Below are the calculated outward shift of the neighbours, defect formation energy and maximum shift of a host atom of 9 point defects in crystals that contain gallium. All values come from PET-OMat-S calculations in UPET.

| crystal | crystal structure | defect | mean outward shift of neighbours (Å) | defect formation energy (eV) | max. shift of a host atom (Å) |
|---|---|---|---|---|---|
| GaInSb2 | P3m1 | Sb-on-In antisite, cell of 36 atoms | 0.1 | 1.14 | 0.144 |
| Ga4As3P | Pmm2 | As-on-P antisite, cell of 32 atoms | 0.1 | 0.15 | 0.073 |
| ScGaInN3 | P3m1 | N vacancy (next to 3 In and 3 Sc), cell of 23 atoms | 0.0 | 2.23 | 0.090 |
| GaCu3 | P6_3/mmc | Ga vacancy, cell of 23 atoms | 0.0 | 1.47 | 0.049 |
| AlGa2AsN2 | P3m1 | Al-on-Ga antisite (4-fold site), cell of 24 atoms | 0.0 | −0.80 | 0.037 |
| AlGa3AsP3 | R3m | Ga vacancy (site 3 of 3), cell of 31 atoms | −0.1 | 4.07 | 0.172 |
| GaIn2P3 | Imm2 | Ga vacancy, cell of 29 atoms | −0.1 | 4.25 | 0.240 |
| AlGaIn2Sb4 | P-4m2 | Ga-on-Sb antisite (next to 2 Ga and 2 In), cell of 32 atoms | −0.2 | 0.99 | 0.194 |
| Li2AlGaTe4 | I-4 | Al vacancy, cell of 31 atoms | −0.3 | 2.88 | 2.979 |

In this set, the Al-on-Ga antisite in AlGa2AsN2 has the smallest maximum shift of a host atom, 0.037 Å, and the Al vacancy in Li2AlGaTe4 the largest, 2.979 Å. In general, the outward shift of the neighbours is smaller where the maximum shift of a host atom is larger. The Sb-on-In antisite in GaInSb2 and the Ga vacancy in GaCu3 run against this tendency. The maximum shift of a host atom is 0.144 Å for the Sb-on-In antisite in GaInSb2 and 0.049 Å for the Ga vacancy in GaCu3, but the outward shift of the neighbours of the Sb-on-In antisite in GaInSb2, 0.1 Å, is larger than that of the Ga vacancy in GaCu3, 0.0 Å.